### Maximum gap near the Fermi level, substitution energy and distance to the site's neighbours of silicon-doped crystals

We tabulate the maximum gap near the Fermi level, substitution energy and distance to the site's neighbours for 11 silicon-doped crystals. Every entry was calculated. The method is PBEsol, and the program is VASP 6.6.1.

```
crystal	crystal structure	defect	max. gap near the Fermi level (eV)	substitution energy (eV)	mean distance to neighbours (Å)
AlGa2Sb2As	Imm2	Si-doped, cell of 30 atoms	0.29	1.465	2.55
Sc3AlN4	I4/mmm	Si-doped, cell of 32 atoms	0.49	1.514	2.12
Al2GaSb3	P3m1	Si-doped, cell of 24 atoms	0.60	0.881	2.44
ScAlN2	R-3m	Si-doped, cell of 28 atoms	0.64	1.526	1.99
AlGa5As4P2	Pmm2	Si-doped, cell of 24 atoms	0.69	1.266	2.34
Ga2InN3	I-4m2	Si-doped, +2% biaxial strain in the (001) plane, cell of 30 atoms	0.69	-0.701	1.80
AlGaAsP	P3m1	Si-doped, cell of 32 atoms	0.75	1.206	2.36
Al5GaN6	P31m	Si-doped, cell of 36 atoms	1.38	7.725	2.26
ScGaIn2O6	R3	Si-doped, cell of 40 atoms	2.22	-0.889	1.84
CdAs2O6	P-31m	Si-doped, cell of 27 atoms	2.31	-2.390	1.79
AlGa2N3	I-4m2	Si-doped, cell of 30 atoms	2.36	1.936	1.78
```

Of all crystals here, Si-doped AlGa2Sb2As has the largest distance to the site's neighbours. Its value is 2.55 Å. The smallest distance to the site's neighbours is that of Si-doped AlGa2N3, at 1.78 Å. The maximum gap near the Fermi level mostly falls as the distance to the site's neighbours grows. A few crystals may break this pattern. Compare Si-doped AlGaAsP with Si-doped Sc3AlN4. The distance to the site's neighbours is larger for Si-doped AlGaAsP, at 2.36 Å against 2.12 Å. The maximum gap near the Fermi level of Si-doped AlGaAsP, 0.75 eV, is nevertheless larger than that of Si-doped Sc3AlN4, 0.49 eV. Si-doped Ga2InN3 has a distance to the site's neighbours of 1.80 Å, and Si-doped CdAs2O6 one of 1.79 Å. These are nearly equal. The maximum gap near the Fermi level is 0.69 eV for Si-doped Ga2InN3 but 2.31 eV for Si-doped CdAs2O6. We treat neutral defects only. Atoms are exchanged with the pure elements in the energies given.